Calculated band gaps of crystals of space group P3m1

Below you will find 13 crystals of space group P3m1. Their band gaps were computed with HSE06 in VASP 6.6.1. We did not relax the structures with the same method. They had already been relaxed with PBEsol. Unlike the other columns, the mean atomic mass is taken from the formula and not from the calculations.

| crystal | band gap (eV) | mean atomic mass (u) |
|---|---|---|
| Hg4TeSe3 | 0.000 | 145.9 |
| Hg2AsBr | 0.000 | 139.0 |
| BeGeBi2 | 0.000 | 124.9 |
| Sn2SeS | 0.000 | 87.1 |
| ZnCd5S6 | 2.353 | 68.3 |
| Al3Ga2InAs6 | 1.209 | 65.4 |
| AlGa2BAs4 | 0.603 | 59.6 |
| Al3SbAs2 | 1.413 | 58.8 |
| Al2BAs3 | 1.115 | 48.3 |
| Al2GaN3 | 4.274 | 27.6 |
| Al3P2N | 0.844 | 26.2 |
| AlGaBN3 | 4.124 | 24.9 |
| Si5GeC6 | 2.596 | 23.8 |

If you compare pairs of crystals, the one with the larger band gap mostly has the lower mean atomic mass. The tendency does not hold for ZnCd5S6 and Al3P2N. The band gap of ZnCd5S6 is 2.353 eV and that of Al3P2N is 0.844 eV, but the mean atomic mass of ZnCd5S6 (68.3 u) is higher than that of Al3P2N (26.2 u). Averaged over the 3 crystals that contain nitrogen, the band gap is 3.081 eV, compared with 0.929 eV for the rest.